## Crystals that contain silicon and their densities of states near the Fermi level

We calculate the densities of states near the Fermi level of 12 crystals that contain silicon with revPBE in GPAW 26.7.0, and the following table reports the results. Before these calculations, we relax the crystal structures with PBE. Unlike the other columns, the mean atomic mass requires no calculation, since the formula determines it.

```
crystal	structure	mean atomic mass (u)	DOS within 0.2 eV of the Fermi level (states/eV per atom)
SiGe4Sn3	P3m1	84.3	0.174
HfSi	Pnma	103.3	0.227
CoPd2PtSi4	Pm	72.4	0.267
TiTaSi3Ge	C2	64.3	0.273
HfTiSi2	P2_1/m	70.6	0.280
Ni3PtSi4	Pm	60.4	0.299
PdSi	P2_13	67.3	0.320
TiVSi4	F222	35.2	0.338
TiNiSi2	Pmn2_1	40.7	0.369
VCo2Ni2Si3	Pm	46.3	0.498
Ti2TaVSi4	Pmm2	55.0	0.611
LaCo2Si2	I4/mmm	62.6	0.778
```

For the density of states near the Fermi level, LaCo2Si2 marks the upper end of the table at 0.778 states/eV per atom, and SiGe4Sn3 marks the lower end at 0.174 states/eV per atom. A higher density of states near the Fermi level tends to go with a lower mean atomic mass in this table. One exception concerns LaCo2Si2 and TiVSi4: LaCo2Si2 has the higher density of states near the Fermi level, 0.778 states/eV per atom compared with 0.338 states/eV per atom, but its mean atomic mass, 62.6 u, is higher than the 35.2 u of TiVSi4. A mean density of states near the Fermi level of 0.514 states/eV per atom characterizes the 3 crystals that contain cobalt, compared with 0.321 states/eV per atom for the others.